### Calculated Fermi velocity and density of states near the Fermi level for crystals with the bcc structure

The table holds calculated Fermi velocity and density of states near the Fermi level for 14 crystals with the bcc structure. All runs used r2SCAN in VASP. All calculations start from structures relaxed with PBEsol.

| crystal | mean Fermi velocity (×10⁵ m/s) | DOS within 0.2 eV of the Fermi level (states/eV per atom) |
|---|---|---|
| Ni | 3.88 | 1.098 |
| K | 9.07 | 0.671 |
| Ag | 14.46 | 0.266 |
| V | 4.26 | 1.617 |
| Ti | 3.16 | 2.090 |
| Nb | 6.06 | 1.399 |
| Sr | 3.02 | 1.199 |
| Cu | 11.40 | 0.293 |
| Ta | 6.35 | 1.225 |
| W | 8.59 | 0.388 |
| Co | 4.95 | 0.948 |
| Cr | 5.71 | 0.613 |
| Au | 14.91 | 0.266 |
| Fe | 4.41 | 0.717 |

Where the density of states near the Fermi level is higher, the Fermi velocity is usually lower. I note an exception in Ta and Fe. The density of states near the Fermi level is 1.225 states/eV per atom for Ta and 0.717 states/eV per atom for Fe, and the Fermi velocity is 6.35 ×10⁵ m/s and 4.41 ×10⁵ m/s, so the Fermi velocity of Ta is higher.